Table: minimum direct gaps, crystals that contain tellurium

Calculated minimum direct gaps for 19 crystals that contain tellurium (HSE06, VASP). Structures were relaxed beforehand with PBE+D3(BJ). Mean atomic masses were taken from the formulae and are not outputs of the runs.

```
crystal,structure,mean atomic mass (u),minimum direct gap (eV)
BiTeCl,P6_3mc,124.0,1.74
Mo2TeS3,P2_1/m,69.3,1.70
Al8Te2Se5S,Pm,56.1,1.66
MoTeSe,Pm,100.8,1.58
WTeS,C2/m,114.5,1.57
Ga8Te2Se5S,Pm,77.5,1.37
Mo2TeSe2S,P3m1,84.9,1.22
W3MoTe3Se5,Pm,118.8,1.15
ZnPbTe2,P6_3mc,131.9,1.03
HgPbTeSe,P6_3mc,153.6,1.03
In8Te2Se5S,Pm,100.0,0.99
InBiTeSe2,R3m,121.9,0.87
P2Te3,Pnma,88.9,0.69
InCuTe2,P-4m2,108.4,0.62
BiSb3Te2Se4,Pm,114.5,0.58
As2Te2Se,R-3m,96.8,0.55
Bi2Te2Se,R-3m,150.4,0.38
Bi3SbTe3Se3,Pm,136.8,0.37
Ga2SiTe,P3m1,73.8,0.22
```

Of all entries, BiTeCl shows the largest minimum direct gap (1.74 eV) and Ga2SiTe the smallest (0.22 eV). The mean atomic mass does not follow the minimum direct gap in any obvious way across these crystals. The minimum direct gap goes down steadily as one element is swapped for the next down its group (Al8Te2Se5S 1.66 eV, Ga8Te2Se5S 1.37 eV, In8Te2Se5S 0.99 eV).